## Calculated volume per atom, formation energy and maximum atomic spin moment of crystals of space group Amm2

The table below lists the volume per atom, formation energy and maximum atomic spin moment of 7 crystals of space group Amm2, all calculated with PBE in VASP.

| crystal | volume per atom (Å³) | formation energy (eV/atom) | max. spin moment of an atom (μB) |
|---|---|---|---|
| TaVFe2O8 | 12.9 | -1.918 | 4.00 |
| La3MnNi2Si7 | 18.0 | -0.661 | 2.39 |
| Cd3CoS4 | 24.0 | -0.460 | 2.34 |
| CrAlNi | 13.2 | -0.115 | 2.87 |
| NiPdBi2 | 20.7 | -0.098 | 0.00 |
| Fe5NiGeSn | 12.9 | -0.021 | 2.35 |
| Co7Ru | 11.2 | 0.065 | 1.66 |

The maximum atomic spin moment spans a range from 0.00 μB for NiPdBi2 to 4.00 μB for TaVFe2O8. As a rule, crystals with a larger maximum atomic spin moment tend to have a lower formation energy, though the tendency is not strict. One exception is CrAlNi: its maximum atomic spin moment of 2.87 μB is larger than that of La3MnNi2Si7 (2.39 μB), but its formation energy, -0.115 eV/atom, is higher than the -0.661 eV/atom of La3MnNi2Si7.